In this table, 13 crystals of three elements appear with their transverse speed of sound and refractive index. None of the numbers were measured. All were calculated with PBEsol in the unnamed plane-wave code.

| crystal | structure | transverse speed of sound (km/s) | long-wavelength refractive index |
|---|---|---|---|
| Na3ClF2 | C2/m | 2.43 | 1.476 |
| MgZnF4 | I4_1md | 3.23 | 1.518 |
| Na6CdBr8 | Fm-3m | 1.69 | 1.749 |
| Sr4CaO5 | I4/m | 3.58 | 1.968 |
| ZrGeO4 | I4_1/amd | 3.96 | 2.131 |
| Mg4TeS3 | Cm | 2.37 | 2.150 |
| CsInS2 | I4/mcm | 1.70 | 2.210 |
| ZrSi5N8 | R-3m | 6.42 | 2.558 |
| In2SeS2 | Cc | 1.64 | 2.626 |
| Ge3Se4O2 | P1 | 1.97 | 2.852 |
| Al2AsP | R3m | 3.72 | 2.978 |
| AlGaS3 | R3c | 3.50 | 2.988 |
| Ga5AsP4 | I-4 | 3.40 | 3.332 |

The highest transverse speed of sound in the table belongs to ZrSi5N8, at 6.42 km/s, and the lowest to In2SeS2, at 1.64 km/s. Sorting the entries by refractive index does not put them in any recognisable order of transverse speed of sound.